Crystals of space group Fm-3m that contain bismuth: bulk modulus, band gap and effective electron mass

The table lists bulk modulus, band gap and effective electron mass for 6 crystals of space group Fm-3m that contain bismuth, all computed with PBEsol in GPAW 26.7.0.

<table>
<tr><th>crystal</th><th>bulk modulus (GPa)</th><th>band gap (eV)</th><th>electron mass (mₑ)</th></tr>
<tr><td>Ba2BiPO6</td><td>150.1</td><td>2.6</td><td>0.408</td></tr>
<tr><td>Li3Bi</td><td>30.2</td><td>0.4</td><td>0.346</td></tr>
<tr><td>Ba2BiAsO6</td><td>139.2</td><td>1.4</td><td>0.296</td></tr>
<tr><td>Cs2AgBiBr6</td><td>26.8</td><td>1.1</td><td>0.277</td></tr>
<tr><td>K2NbBiO6</td><td>149.2</td><td>0.6</td><td>0.258</td></tr>
<tr><td>Cs3Bi</td><td>10.5</td><td>0.4</td><td>0.123</td></tr>
</table>

Ba2BiPO6 has the highest bulk modulus (150.1 GPa), Cs3Bi the lowest (10.5 GPa). Crystals with a higher bulk modulus mostly have a larger band gap too. Li3Bi and Cs2AgBiBr6 go against this: Li3Bi has the higher bulk modulus (30.2 GPa vs 26.8 GPa), yet its band gap is smaller (0.4 eV vs 1.1 eV).